### Calculated volume per atom and maximum atomic spin moment for crystals of space group Cm

Each row is one of 11 crystals of space group Cm. The columns give the volume per atom and maximum atomic spin moment. These are calculated values, obtained with PBEsol in the unnamed code.

| crystal | volume per atom (Å³) | max. spin moment of an atom (μB) |
|---|---|---|
| CuSiO3 | 9.7 | 0.47 |
| TiNb2VS8 | 20.7 | 0.67 |
| Ta4Co6CuRh | 12.7 | 0.88 |
| TaCo3Cu2 | 11.8 | 1.17 |
| Co3Ni3Pd4 | 12.3 | 1.94 |
| Cs4Cr2S5 | 38.6 | 2.39 |
| Fe3Co2Ni2 | 10.9 | 2.58 |
| Mn2PCl | 14.4 | 3.18 |
| VMnAg5 | 16.1 | 3.93 |
| GdAl2GaO6 | 11.3 | 6.67 |
| Gd3GaO6 | 14.8 | 6.83 |

The largest maximum atomic spin moment belongs to Gd3GaO6 (6.83 μB). The smallest maximum atomic spin moment belongs to CuSiO3 (0.47 μB). The volume per atom does not follow the maximum atomic spin moment in any clear way in these data. Mean maximum atomic spin moment: 0.84 μB for the 3 crystals that contain copper, 3.52 μB for the others. Whether a crystal can be made is not shown by these calculations. Some entries are known only in theory.